The table below lists the minimum direct gap and effective electron mass of 16 crystals that contain silicon, calculated with rSCAN in VASP. Before these calculations, all structures had been relaxed with PBE. The mean atomic mass is not a result of the calculations but follows directly from the formula.

```
crystal      structure  mean atomic mass (u)  minimum direct gap (eV)  electron mass (mₑ)
SiGe3SnPbN8         Pm                  48.9                     0.96                0.24
Si2SnC3           Imm2                  35.2                     1.49                0.29
ZrSiGe3SnN8         Pm                  40.6                     1.80                0.30
SiGeSnN4            Pm                  39.4                     1.94                0.28
Si2GeSnO8           Pm                  31.3                     2.66                0.33
Si4GeSnN8          R3m                  29.7                     2.70                0.30
In2SiO5           Pnma                  42.2                     2.73                0.32
Si3Ge3N8          R-3m                  29.6                     3.10                0.34
SnSiO4           F-43m                  35.1                     3.42                0.49
SnSiO4            P6_3                  35.1                     3.55                0.59
Ga2SiO5           Pnma                  30.9                     3.87                0.35
ZnSiN2          Pna2_1                  30.4                     3.97                0.32
TiSiO4           F-43m                  23.3                     4.60                4.18
HfSi2O6           C222                  36.7                     5.65                0.56
Al2SiO5           Pnma                  20.3                     5.79                0.42
SiO2            P3_121                  20.0                     6.56                0.50
```

Where the effective electron mass is larger, the minimum direct gap is in most cases larger too. This does not hold for SnSiO4 (P6_3) and Al2SiO5. The effective electron mass of SnSiO4 (P6_3) is larger (0.59 mₑ against 0.42 mₑ), while its minimum direct gap is smaller (3.55 eV against 5.79 eV). For Al2SiO5 0.42 mₑ, Ga2SiO5 0.35 mₑ, In2SiO5 0.32 mₑ, which differ only in one element taken down a group, the effective electron mass drops at each step.